## Crystals that contain silicon: effective electron mass and band gap

Below are the effective electron mass and band gap of 7 crystals that contain silicon. All values were calculated with LDA in GPAW 26.7.0. All structures used here had first been relaxed with PBE+D3(BJ).

\begin{tabular}{lrrr}
\hline
crystal & structure & electron mass (mₑ) & band gap (eV) \\
\hline
SiSnS4 & P2/m & 0.274 & 0.426 \\
SiPBr & Ima2 & 0.473 & 0.837 \\
GeSiC2 & P-6m2 & 0.363 & 1.214 \\
SiPCl & Ima2 & 0.678 & 1.305 \\
SiGeCO2 & C222\_1 & 0.547 & 2.016 \\
SiS2 & P2\_1/c & 0.539 & 2.722 \\
Si3As2O9 & P6\_3/m & 1.481 & 4.614 \\
\hline
\end{tabular}

The largest band gap belongs to Si3As2O9, at 4.614 eV, while SiSnS4 has the smallest, at 0.426 eV. As a tendency, the effective electron mass increases with the band gap, so crystals with a larger band gap mostly show a larger effective electron mass. The tendency does not hold for SiS2 and SiPCl. Although the band gap of SiS2 is larger (2.722 eV against 1.305 eV), its effective electron mass is smaller (0.539 mₑ against 0.678 mₑ).

LDA usually gives band gaps that are smaller than the measured values.